Calculations with rSCAN in VASP give the band gap and effective electron mass of 8 crystals that contain silicon, collected in the table. Before the calculations, each crystal structure was relaxed with r2SCAN. The mean atomic mass is not a calculated result but follows from the chemical formula.

| crystal | structure | band gap (eV) | mean atomic mass (u) | electron mass (mₑ) |
|---|---|---|---|---|
| HfSi2CO8 | P3 | 5.37 | 31.2 | 0.659 |
| HfAl4Si2GeO14 | Cm | 4.64 | 29.1 | 0.517 |
| SiGeN2O | P2_1 | 4.41 | 28.9 | 0.421 |
| ZrSi2GeO8 | Cm | 4.38 | 29.0 | 0.592 |
| HfGa4Si2GeO14 | Cm | 3.57 | 36.8 | 0.382 |
| Si2GeSnO8 | Pm | 3.09 | 31.3 | 0.357 |
| HfIn4Si2GeO14 | Cm | 3.08 | 45.0 | 0.357 |
| HfSi2PbO8 | P3 | 2.31 | 47.5 | 1.272 |

The band gap spans from 2.31 eV for HfSi2PbO8 to 5.37 eV for HfSi2CO8. In most cases, the mean atomic mass is lower where the band gap is larger. The trend does not hold for HfSi2CO8 and SiGeN2O. Although the band gap of HfSi2CO8 is larger (5.37 eV versus 4.41 eV), its mean atomic mass, 31.2 u, is higher than that of SiGeN2O, 28.9 u. With similar band gaps of 3.09 eV and 3.08 eV, Si2GeSnO8 and HfIn4Si2GeO14 still differ markedly in mean atomic mass: 31.3 u against 45.0 u.

These results say nothing about the synthesis of the crystals, and several of them exist only as computed structures.